The table lists 8 point defects in crystals that contain titanium with their change in volume per atom, distance to the site's neighbours and maximum gap near the Fermi level, calculated with r2SCAN in VASP.

| crystal | crystal structure | defect | change in volume (%) | mean distance to neighbours (Å) | max. gap near the Fermi level (eV) |
|---|---|---|---|---|---|
| Mg3Ti2O7 | Cmc2_1 | 12.5% V | -0.40 | 1.94 | 1.57 |
| TiGa4O8 | C2/m | Br-doped, cell of 26 atoms | 8.17 | 2.47 | 2.77 |
| TiSn3Se4S4 | Cm | P-doped, cell of 24 atoms | 4.78 | 2.35 | 0.23 |
| Ba2TiSnO6 | Amm2 | 8.33% F | 2.25 | 2.19 | 1.98 |
| TiSiC2 | P6_3mc | In-doped, cell of 32 atoms | 3.11 | 2.19 | 1.07 |
| TiO2 | I4_1/amd | La-doped, cell of 30 atoms | 7.24 | 2.31 | 2.26 |
| BaSrTi2O6 | P4mm | 16.7% N | 1.47 | 1.97 | 0.92 |
| TiGeO4 | Cmmm | 25% N | 4.22 | 1.99 | 1.19 |

Change in volume per atom: maximum for Br-doped TiGa4O8 (8.17 %), minimum for Mg3Ti2O7 with 12.5% V (-0.40 %). A larger change in volume per atom tends to go with a larger distance to the site's neighbours, though not in every case. Against the tendency, the distance to the site's neighbours of TiGeO4 with 25% N is smaller than that of Ba2TiSnO6 with 8.33% F (1.99 Å against 2.19 Å), although TiGeO4 with 25% N has the larger change in volume per atom (4.22 % against 2.25 %).